We consider here 9 crystals of four elements, whose effective electron mass and band gap were computed with r2SCAN in the unnamed plane-wave code and are listed in the table that follows.

| crystal | structure | electron mass (mₑ) | band gap (eV) |
|---|---|---|---|
| Cu2GeSe2S | Cmc2_1 | 0.1 | 0.3 |
| ZnGa2SnN4 | I-42m | 0.1 | 1.1 |
| Ga5InAs3P3 | P31m | 0.1 | 1.0 |
| AlGaAg2Se4 | I-4 | 0.1 | 1.3 |
| Cd2SiGeP4 | I-4 | 0.3 | 1.6 |
| Mg2ZrHfO6 | Fm-3m | 0.3 | 1.5 |
| NaCa2Ta3O10 | P4/mmm | 0.4 | 2.7 |
| BaSrHf2O6 | Pmm2 | 0.5 | 4.3 |
| Li2TaAsO6 | R3 | 0.7 | 3.5 |

Of the crystals in the table, BaSrHf2O6 has the largest band gap, at 4.3 eV, and Cu2GeSe2S the smallest, at 0.3 eV. In most cases, the crystal with the larger band gap of a given pair is also the one with the larger effective electron mass. Compare BaSrHf2O6 with Li2TaAsO6. With 4.3 eV against 3.5 eV, BaSrHf2O6 has a larger band gap, yet its effective electron mass of 0.5 mₑ is smaller than the 0.7 mₑ of Li2TaAsO6. Averaged over the 4 crystals that contain oxygen, the band gap is 3.0 eV, compared with 1.1 eV for the others.

Whether each of these crystals can be prepared is not something these calculations can establish, and a number of them exist only in theory.